This table lists the elastic constant C13, formation energy, elastic constant C12 and estimated Vickers hardness of 14 crystals that contain gallium, calculated with PET-OMat-S in UPET 0.3.1.

| crystal | structure | C13 (GPa) | formation energy (eV/atom) | C12 (GPa) | estimated Vickers hardness (GPa) |
|---|---|---|---|---|---|
| Al2GaBN4 | I-42m | 151.3 | -1.023 | 151 | 21.95 |
| Al4GaB7N12 | P3m1 | 91.5 | -0.909 | 170 | 24.74 |
| Al2Ga3InN6 | P31m | 78.4 | -0.734 | 107 | 15.60 |
| GaBN2 | P3m1 | 98.7 | -0.463 | 172 | 17.93 |
| AlGa4P4N | R3m | 39.7 | -0.389 | 60 | 7.07 |
| Al4Ga2SbAs5 | P3m1 | 29.9 | -0.351 | 39 | 5.34 |
| Ga4InAs5 | R3m | 28.0 | -0.294 | 33 | 5.03 |
| AlGa2SbAs2 | I-4m2 | 40.4 | -0.292 | 21 | 5.12 |
| Ga8P3N5 | P3m1 | 65.1 | -0.262 | 60 | 9.60 |
| GaIn6SbAs6 | R3m | 25.0 | -0.224 | 31 | 3.91 |
| Ga2InSbAs2 | P3m1 | 27.9 | -0.168 | 28 | 3.81 |
| Ga5Sb4P | R3m | 22.4 | -0.151 | 29 | 4.45 |
| GaB3SbAs3 | R3m | 38.6 | 0.202 | 54 | 10.24 |
| Ga4B3Sb7 | R3m | 33.3 | 0.242 | 31 | 5.09 |

The estimated Vickers hardness ranges from 3.81 GPa for Ga2InSbAs2 up to 24.74 GPa for Al4GaB7N12. There is a general tendency here: the estimated Vickers hardness is mostly higher where the elastic constant C13 is higher. AlGa2SbAs2 and GaB3SbAs3 go against the trend. With 40.4 GPa against 38.6 GPa, AlGa2SbAs2 has the higher elastic constant C13, yet its estimated Vickers hardness of 5.12 GPa is lower than the 10.24 GPa of GaB3SbAs3.